This page collects the calculated lattice parameter b, density of states near the Fermi level, mean nearest-neighbour distance and formation energy of 7 crystals of space group P2/m that contain nitrogen, obtained with PBE in Quantum ESPRESSO 7.5.

<table>
<tr><th>crystal</th><th>b (Å)</th><th>DOS within 0.2 eV of the Fermi level (states/eV per atom)</th><th>mean nearest-neighbour distance (Å)</th><th>formation energy (eV/atom)</th></tr>
<tr><td>TaMo3N4</td><td>2.8910</td><td>0.490</td><td>2.19</td><td>-0.5620</td></tr>
<tr><td>NbCrMo2N4</td><td>2.8644</td><td>0.534</td><td>2.13</td><td>-0.5665</td></tr>
<tr><td>ZrMo3N4</td><td>2.9284</td><td>0.457</td><td>2.19</td><td>-0.6551</td></tr>
<tr><td>HfMo3N4</td><td>2.9274</td><td>0.452</td><td>2.19</td><td>-0.6622</td></tr>
<tr><td>TiMo3N4</td><td>2.8616</td><td>0.449</td><td>2.16</td><td>-0.7250</td></tr>
<tr><td>HfTi2NbN4</td><td>3.0871</td><td>0.435</td><td>2.17</td><td>-1.5436</td></tr>
<tr><td>ZrHf2TiN4</td><td>3.1873</td><td>0.392</td><td>2.24</td><td>-1.7156</td></tr>
</table>

Where the mean nearest-neighbour distance is larger, the lattice parameter b is usually larger too. One exception is TaMo3N4 compared with HfTi2NbN4: a larger mean nearest-neighbour distance (2.19 Å against 2.17 Å), but a smaller lattice parameter b (2.8910 Å against 3.0871 Å). The lattice parameter b averages 3.0673 Å among the 3 crystals that contain hafnium and 2.8864 Å among the rest. These calculations say nothing about whether each crystal can be made, and some of them have only been proposed on paper.